I run PBEsol calculations in the unnamed code for 10 crystals of space group I4/mmm, and the table shows the resulting bulk modulus, formation energy and volume per atom.

```
crystal      bulk modulus (GPa)  formation energy (eV/atom)  volume per atom (Å³)
Nb3Cu2                      177                       0.033                 15.30
InNi2Cu                     166                      −0.089                 12.75
VCo2Si2                     205                      −0.399                 12.04
CoAuSn                      138                       0.003                 16.73
TiMo2                       210                      −0.166                 15.32
CsAuO                        26                      −0.850                 26.07
Ti2TaW5                     249                      −0.035                 15.77
Al2Ni5Pt                    210                      −0.497                 11.62
Ba2Cu3As2O2                  70                      −1.081                 17.74
YAg2P2                      106                      −0.509                 17.86
```

CsAuO has the largest volume per atom in the table, 26.07 Å³, and Al2Ni5Pt the smallest, 11.62 Å³. I see a tendency for the bulk modulus to be lower in crystals whose volume per atom is larger. Compare Ti2TaW5 with InNi2Cu. The volume per atom is 15.77 Å³ for Ti2TaW5 and 12.75 Å³ for InNi2Cu. The bulk modulus is 249 GPa and 166 GPa. So Ti2TaW5 has the larger volume per atom and yet the higher bulk modulus.